Using VASP 6.6.1 and HSE06+BSE, we calculated the exciton binding energy and refractive index at 589 nm with excitons of 13 crystals of three elements, and the table that follows lists them for each crystal. The crystal structures used here had been relaxed beforehand with r2SCAN.

| crystal | structure | binding energy of the lowest direct exciton (eV) | refractive index at 589 nm, with excitons |
|---|---|---|---|
| AlAgO2 | P6_3/mmc | 0.317 | 2.464 |
| MgBeC4 | Cmmm | 0.357 | 2.304 |
| MoPbO4 | I4_1/a | 0.515 | 2.547 |
| TaInO4 | P2/c | 0.551 | 2.258 |
| Ba2GeO4 | I4/mmm | 0.555 | 2.118 |
| SrMgC4 | Cmmm | 0.589 | 1.999 |
| YAgO2 | R-3m | 0.599 | 2.366 |
| BaMgC4 | Cmmm | 0.620 | 1.981 |
| MgHfO3 | R3c | 0.815 | 2.051 |
| CaTiO3 | R-3 | 0.952 | 2.197 |
| MgCN2 | P6_3/mmc | 1.197 | 1.893 |
| Ca3CdF8 | Pm-3m | 1.316 | 1.567 |
| KZnF3 | cubic perovskite | 1.400 | 1.508 |

Crystals with a higher refractive index at 589 nm with excitons tend to have a smaller exciton binding energy. Contrary to this tendency, CaTiO3 has a higher refractive index at 589 nm with excitons than SrMgC4 (2.197 against 1.999), while its exciton binding energy is larger (0.952 eV against 0.589 eV). As for the exciton binding energy, the two ends of the range are marked by KZnF3 with 1.400 eV and by AlAgO2 with 0.317 eV.